**Computed surface energy and mean nearest-neighbour distance of films with (0001) faces**

For 8 films with (0001) faces, we calculated surface energy and mean nearest-neighbour distance with SevenNet-0 as implemented in SevenNet 0.13.0, and the results are collected below.

\begin{tabular}{lrrrr}
\hline
crystal & crystal structure & film & surface energy (J/m²) & mean nearest-neighbour distance (Å) \\
\hline
TiTa2(0001) & P-3m1 & 11.3 Å & 2.649 & 2.703 \\
Ti3Zn2O8(0001) & R-3m & 14.1 Å & 0.270 & 1.956 \\
CoNi2(0001) & CdI2 type & 18.0 Å & 1.603 & 2.467 \\
AlGaO3(0001) & R-3 & 17.7 Å & 0.896 & 1.884 \\
Ge3N4(0001) & P6\_3/m & 6.2 Å & 1.812 & 1.797 \\
Ag(0001) & P6\_3/mmc & 16.7 Å & 0.726 & 2.937 \\
Ga3Ni2(0001) & P-3m1 & 14.8 Å & 1.060 & 2.450 \\
MnFe2Ni9(0001) & P-3m1 & 18.2 Å & 1.696 & 2.483 \\
\hline
\end{tabular}

For the mean nearest-neighbour distance, the extremes are Ag(0001) (2.937 Å) and Ge3N4(0001) (1.797 Å). Knowing the mean nearest-neighbour distance of a crystal here tells you little about its surface energy.